Calculated maximum atomic spin moment and formation energy for crystals of space group P6_3/mcm

Using VASP with PBE+U, the maximum atomic spin moment and formation energy were calculated for 10 crystals of space group P6_3/mcm, and the results are collected in the table below.

| crystal | max. spin moment of an atom (μB) | formation energy (eV/atom) |
|---|---|---|
| Rb3KMn2O6 | 3.60 | −1.59 |
| Gd5NiBi3 | 7.17 | −0.69 |
| Eu2Lu3Si3 | 6.71 | −0.44 |
| Gd3MnPb3Bi2 | 6.94 | −0.33 |
| Eu5AgSn3 | 6.77 | −0.51 |
| Eu5CuPb3 | 6.76 | −0.40 |
| Eu5NiSn3 | 6.75 | −0.43 |
| Gd5SnPb3 | 7.12 | −0.56 |
| Eu5MgSb3 | 6.82 | −0.82 |
| Eu5NiPb3 | 6.76 | −0.37 |

Gd5NiBi3 has the largest maximum atomic spin moment in the table (7.17 μB), while the smallest maximum atomic spin moment belongs to Rb3KMn2O6 (3.60 μB). Knowing the formation energy of a crystal here does not say much about its maximum atomic spin moment.